## Effective hole mass and effective electron mass across crystals with the half-Heusler structure

The table lists the effective hole mass and effective electron mass of 6 crystals with the half-Heusler structure, calculated with PBE in CP2K. The structures were relaxed beforehand with PBEsol, a different method. The mean atomic mass is not a calculated result but follows from the formula.

| crystal | hole mass (mₑ) | electron mass (mₑ) | mean atomic mass (u) |
|---|---|---|---|
| TiNiSi | 1.13 | 0.89 | 45 |
| VCoSi | 0.66 | 0.33 | 46 |
| TiNiSn | 0.95 | 0.76 | 75 |
| HfNiSi | 0.68 | 0.65 | 88 |
| ZrNiSn | 0.64 | 0.55 | 90 |
| HfPtGe | 0.32 | 1.01 | 149 |

On the whole, the mean atomic mass is lower where the effective hole mass is larger. TiNiSn goes against this: its effective hole mass is larger than that of VCoSi (0.95 mₑ against 0.66 mₑ), yet its mean atomic mass is higher (75 u against 46 u).